Point defects in crystals that contain sulfur: defect formation energy and gap between filled and empty levels

All 15 point defects in crystals that contain sulfur in the table were run through GPAW with r2SCAN to obtain their defect formation energy and gap between filled and empty levels.

```json
[
  {"crystal": "Sr2SnS4", "crystal structure": "Ama2", "defect": "Sr vacancy (7-fold site), cell of 27 atoms", "defect formation energy (eV)": 6.7, "gap between filled and empty levels (eV)": 1.91},
  {"crystal": "Mg2SeS", "crystal structure": "Cm", "defect": "Mg vacancy (site 6 of 6), cell of 35 atoms", "defect formation energy (eV)": 5.7, "gap between filled and empty levels (eV)": 1.71},
  {"crystal": "KLi2PS4", "crystal structure": "I-42m", "defect": "S-on-P antisite, cell of 32 atoms", "defect formation energy (eV)": 3.8, "gap between filled and empty levels (eV)": 0.23},
  {"crystal": "Ga4In2SeS5", "crystal structure": "–", "defect": "S vacancy (site 1 of 5), sheet, cell of 35 atoms", "defect formation energy (eV)": 3.5, "gap between filled and empty levels (eV)": 0.96},
  {"crystal": "Rb4TeS", "crystal structure": "R-3m", "defect": "Rb vacancy (4-fold site), cell of 23 atoms", "defect formation energy (eV)": 3.0, "gap between filled and empty levels (eV)": 0.00},
  {"crystal": "Pb5Se2S3", "crystal structure": "R-3m", "defect": "Pb vacancy (site 2 of 3), cell of 29 atoms", "defect formation energy (eV)": 2.4, "gap between filled and empty levels (eV)": 0.00},
  {"crystal": "CoSbS", "crystal structure": "P2_13", "defect": "Sb-on-S antisite, cell of 24 atoms", "defect formation energy (eV)": 2.4, "gap between filled and empty levels (eV)": 0.00},
  {"crystal": "Zn4TeSeS2", "crystal structure": "P3m1", "defect": "Te vacancy (site 1 of 2), cell of 47 atoms", "defect formation energy (eV)": 2.3, "gap between filled and empty levels (eV)": 0.99},
  {"crystal": "ZnCdHgS3", "crystal structure": "P3m1", "defect": "Cu interstitial, cell of 25 atoms", "defect formation energy (eV)": 1.7, "gap between filled and empty levels (eV)": 0.00},
  {"crystal": "PbS", "crystal structure": "rock salt", "defect": "Cu interstitial, cell of 33 atoms", "defect formation energy (eV)": 1.5, "gap between filled and empty levels (eV)": 0.00},
  {"crystal": "Cd2SeS", "crystal structure": "P3m1", "defect": "Se-on-S antisite (site 2 of 2), cell of 32 atoms", "defect formation energy (eV)": 0.1, "gap between filled and empty levels (eV)": 1.16},
  {"crystal": "PtSnSeS3", "crystal structure": "Ima2", "defect": "Se-on-S antisite (next to 2 Pt and 1 Sn), cell of 24 atoms", "defect formation energy (eV)": 0.1, "gap between filled and empty levels (eV)": 0.63},
  {"crystal": "Cd3SeS2", "crystal structure": "Imm2", "defect": "S-on-Se antisite, cell of 30 atoms", "defect formation energy (eV)": -0.1, "gap between filled and empty levels (eV)": 1.30},
  {"crystal": "Zn6TeSe3S2", "crystal structure": "P3m1", "defect": "S-on-Se antisite (site 1 of 3), cell of 36 atoms", "defect formation energy (eV)": -0.2, "gap between filled and empty levels (eV)": 0.81},
  {"crystal": "ZrTiSn2S8", "crystal structure": "C2/m", "defect": "Sn interstitial, cell of 25 atoms", "defect formation energy (eV)": -0.3, "gap between filled and empty levels (eV)": 0.00}
]
```

No clear relation between defect formation energy and gap between filled and empty levels shows up in this table. The 8 crystals that contain selenium have a mean gap between filled and empty levels of 0.94 eV, against 0.31 eV for the rest. Neutral defects throughout, and the energies assume atoms are exchanged with the pure elements.